Tabulated band gap and volume per atom for crystals of space group Pc

Here we turn to 14 crystals of space group Pc. Their band gap and volume per atom, as listed in the table, come from calculations with PBE performed in VASP 6.6.1. Only the mean atomic mass is independent of the calculations. It is obtained from the formula of each crystal.

```
crystal       band gap (eV)  volume per atom (Å³)  mean atomic mass (u)
Na2ZnSiO4             3.172                 13.03                    25
ZrTiO4                2.855                 11.21                    34
Ga3AlN4               2.254                 11.48                    37
Ti3PdSi4              0.000                 15.04                    45
Ga3InN4               0.948                 12.75                    48
ScTaO4                2.954                 11.16                    48
HfWO5                 0.940                 14.20                    63
Ta2PN2Cl              0.000                 14.53                    76
Al3Ga3Sb4As2          0.000                 28.02                    77
CoNi2Cu4Ir            0.000                 12.00                    78
HfSnSe4               0.000                 24.32                   102
Ta2AsP                0.000                 16.76                   117
TaNbSbAs              0.000                 19.61                   118
CsRbI8                1.761                 51.99                   123
```

Within this set, CsRbI8 shows the largest volume per atom and ScTaO4 the smallest. Crystals with a larger volume per atom tend to have a higher mean atomic mass as well. The tendency is not without exceptions. Thus Ti3PdSi4 has a larger volume per atom than CoNi2Cu4Ir (15.04 Å³ against 12.00 Å³), yet its mean atomic mass is lower: 45 u compared with 78 u.

Calculations with PBE tend to give band gaps smaller than the measured ones.